Here we compare 9 point defects in crystals that contain oxygen. For each, the table gives the change in volume per atom and distance to the site's neighbours. These were calculated with MACE-MPA-0, using MACE 0.3.16.

| crystal | crystal structure | defect | change in volume (%) | mean distance to neighbours (Å) |
|---|---|---|---|---|
| IrO2 | rutile | 25% Ga, +0.75% biaxial strain in the (001) plane | −1.83 | 1.995 |
| MgZn4Cd3O8 | Cm | 25% Cu | −0.44 | 2.033 |
| Y2ZnNiO6 | R-3 | Al-doped, cell of 40 atoms | 0.10 | 1.918 |
| MgTiB2O6 | R-3 | 14.3% Cu | 0.19 | 2.171 |
| HfSi2SnO8 | I-4m2 | Al-doped, cell of 36 atoms | 0.56 | 1.753 |
| CaIn2O4 | spinel | La-doped, cell of 28 atoms | 2.30 | 2.301 |
| Li8HfO6 | R-3 | 16.7% N | 3.05 | 2.119 |
| ZrHfO4 | Pban | Bi-doped, cell of 24 atoms | 3.29 | 2.298 |
| Mg4ZrSnO8 | P2/m | 12.5% Bi | 6.68 | 2.388 |

Of all crystals in the table, Mg4ZrSnO8 with 12.5% Bi has the largest change in volume per atom, at 6.68 %. The smallest change in volume per atom belongs to IrO2 with 25% Ga, at −1.83 %. A larger distance to the site's neighbours usually means a larger change in volume per atom in this table. The link is a tendency, not an exact one. An exception appears with MgZn4Cd3O8 with 25% Cu and Al-doped HfSi2SnO8. Of the two, MgZn4Cd3O8 with 25% Cu has the larger distance to the site's neighbours: 2.033 Å versus 1.753 Å. Its change in volume per atom, however, is smaller: −0.44 % versus 0.56 %.